**Bulk modulus, lattice parameter a and density computed for a set of crystals with the fcc structure**

We report the bulk modulus, lattice parameter a and density of 9 crystals with the fcc structure. All values were computed with SevenNet-l3i5 in SevenNet.

```
crystal  bulk modulus (GPa)   a (Å)  density (g/cm³)
Co                    99.50  3.5238              8.9
Mg                    35.70  4.5141              1.8
Tc                   294.42  3.8837             11.1
Ti                   110.72  4.1080              4.6
Re                   368.13  3.9253             20.4
Sr                    10.05  6.0291              2.7
Rh                   268.70  3.8476             12.0
Cu                   155.39  3.6130              8.9
Au                   139.03  4.1702             18.0
```

We observe a positive trend between the bulk modulus and the density. Exceptions may occur. Compare Tc with Au. The bulk modulus is higher for Tc (294.42 GPa against 139.03 GPa). The density is lower for Tc (11.1 g/cm³ against 18.0 g/cm³).